We look at the mean nearest-neighbour distance and density of 10 crystals that contain lutetium. The numbers are calculated, not measured. The method is SevenNet-l3i5, and the program is SevenNet. Note the difference in origin: the mean atomic mass is set by the formula, while the other values are calculated.

| crystal | structure | mean nearest-neighbour distance (Å) | density (g/cm³) | mean atomic mass (u) |
|---|---|---|---|---|
| Lu2C2O7 | C2/m | 1.5334 | 6.960 | 44 |
| LuScTi2O7 | C2/m | 1.8978 | 4.648 | 39 |
| Lu2Mn2O7 | Fd-3m | 1.9924 | 7.832 | 52 |
| LuGaO3 | Pnma | 2.0318 | 8.894 | 59 |
| Gd4LuSc3O12 | P-1 | 2.1492 | 7.178 | 57 |
| Gd4Lu3ScO12 | P-1 | 2.1869 | 8.473 | 70 |
| Lu2O3 | P-4m2 | 2.2165 | 8.978 | 80 |
| LuYIr6BC3 | P-6m2 | 2.3485 | 15.354 | 122 |
| LuNi5 | P6/mmm | 2.4710 | 9.816 | 78 |
| LuMgScGe2 | Cmmm | 2.7107 | 6.323 | 78 |

The highest density in the table is that of LuYIr6BC3. The lowest is that of LuScTi2O7. The density and the mean atomic mass tend to go together. A higher density mostly comes with a higher mean atomic mass.

One exception is Lu2Mn2O7 against LuMgScGe2. Lu2Mn2O7 has the higher density (7.832 g/cm³ against 6.323 g/cm³). Yet its mean atomic mass is lower: 52 u against 78 u. LuMgScGe2 is less dense than Lu2Mn2O7, even with heavier atoms. The explanation lies in how much room they take. In LuMgScGe2, each atom occupies 20.459 Å³. In Lu2Mn2O7, each occupies 11.022 Å³. With density set by mass over volume per atom, this is the full reason. The 4 crystals that contain scandium have a mean density of 6.655 g/cm³. The others have a mean of 9.639 g/cm³.